**Formation energy and net spin moment per atom of crystals that contain iron**

The table lists the formation energy and net spin moment per atom of 8 crystals that contain iron, all calculated with r2SCAN in the unnamed plane-wave code.

```
crystal       structure  formation energy (eV/atom)  net moment per atom (μB)
FeCoRuGe           P3m1                     −0.2101                       1.3
ZnFeCo2         Heusler                     −0.0643                       1.4
CsFeBr4          P4/mmm                     −1.2136                       0.0
Al2InFe3Co6        Immm                     −0.2519                       1.3
Ba2Fe2Se2OF2     I4/mmm                     −2.3024                       0.9
TiFeCu2Se4        I-42m                     −0.5842                       0.0
FeNi4Pt3         I4/mmm                     −0.1718                       0.9
LaAl2FeO6         I-42m                     −2.8535                       0.5
```

On the whole, the formation energy is higher where the net spin moment per atom is larger, although the rule is not strict. Al2InFe3Co6 and FeNi4Pt3 provide a counterexample. The net spin moment per atom of Al2InFe3Co6 is larger (1.3 μB against 0.9 μB), but the formation energy of Al2InFe3Co6 is lower (−0.2519 eV/atom against −0.1718 eV/atom). Another counterexample follows from comparing Ba2Fe2Se2OF2 with TiFeCu2Se4. Although the net spin moment per atom of Ba2Fe2Se2OF2 is larger (0.9 μB against 0.0 μB), the formation energy of Ba2Fe2Se2OF2 is lower, with −2.3024 eV/atom compared with −0.5842 eV/atom for TiFeCu2Se4. Averaged over the 3 crystals that contain cobalt, the net spin moment per atom comes to 1.3 μB. For the remaining crystals the mean is 0.5 μB.